## Band gaps for a set of crystals of three elements

I calculated the band gaps of 10 crystals of three elements with HSE06 in PySCF 2.15.1, and the results are in the table below. The relaxation of the structures was done separately, with PBEsol, before these calculations. Unlike the other columns, the mean atomic mass was not calculated but taken from the formula.

| crystal | mean atomic mass (u) | band gap (eV) |
|---|---|---|
| GaInSb2 (P3m1) | 107.0 | 0.00 |
| SrHfSe3 (cubic perovskite) | 100.6 | 0.75 |
| GaInN2 (P3m1) | 53.1 | 1.26 |
| B4Sb3As (P-43m) | 60.4 | 1.36 |
| Al2InAs3 (P3m1) | 65.6 | 1.60 |
| Cu4SO (P-43m) | 50.4 | 1.98 |
| YAuO2 (P6_3/mmc) | 79.5 | 3.29 |
| Ga3AlN4 (P-43m) | 36.5 | 3.53 |
| HfTiO4 (P-4m2) | 48.4 | 3.85 |
| GaBN2 (P3m1) | 27.1 | 4.75 |

- Of all the crystals here, GaBN2 has the largest band gap (4.75 eV), while GaInSb2 has the smallest (0.00 eV).
- Looking down the columns, the crystals with the larger band gap usually have the lower mean atomic mass.
- Compare YAuO2 and GaInN2: the band gap is larger for YAuO2 (3.29 eV, against 1.26 eV), but the mean atomic mass is higher (79.5 u, against 53.1 u).
- On average, the band gap is 0.95 eV for the 3 crystals that contain indium and 2.79 eV for the remaining ones.